# Worked example: mean nearest-neighbour distance and effective hole mass of crystals of space group R-3c

Below you will find 12 crystals of space group R-3c, together with their mean nearest-neighbour distance and effective hole mass. These numbers were calculated using VASP and r2SCAN. The mean atomic mass in the table is not a result of the calculations. It follows directly from the chemical formula.

```
crystal,mean atomic mass (u),mean nearest-neighbour distance (Å),hole mass (mₑ)
NiCO3,23.7,1.444,1.72
SeO3,31.7,1.813,2.17
CdCO3,34.5,1.494,1.69
CdGeO3,46.6,1.975,1.94
InBO3,34.7,1.538,1.57
LaAlO3,42.8,2.025,1.63
Bi2O3,93.2,2.254,1.20
LaAlS3,52.4,2.489,0.49
Lu2Te3,146.5,3.003,0.25
LaAlSe3,80.6,2.627,0.36
ScAlO3,24.0,1.912,0.94
LuInO3,67.6,2.069,0.83
```

- The largest effective hole mass in this table is that of SeO3, 2.17 mₑ, while the smallest is that of Lu2Te3, 0.25 mₑ.
- Broadly speaking, where the mean nearest-neighbour distance is larger, the effective hole mass is smaller.
- Compare CdGeO3 with InBO3. Although CdGeO3 has the larger mean nearest-neighbour distance of the two (1.975 Å and 1.538 Å), its effective hole mass of 1.94 mₑ is larger than the 1.57 mₑ of InBO3.
- The mean effective hole mass is 1.52 mₑ for the 9 crystals that contain oxygen, and 0.37 mₑ for those that do not.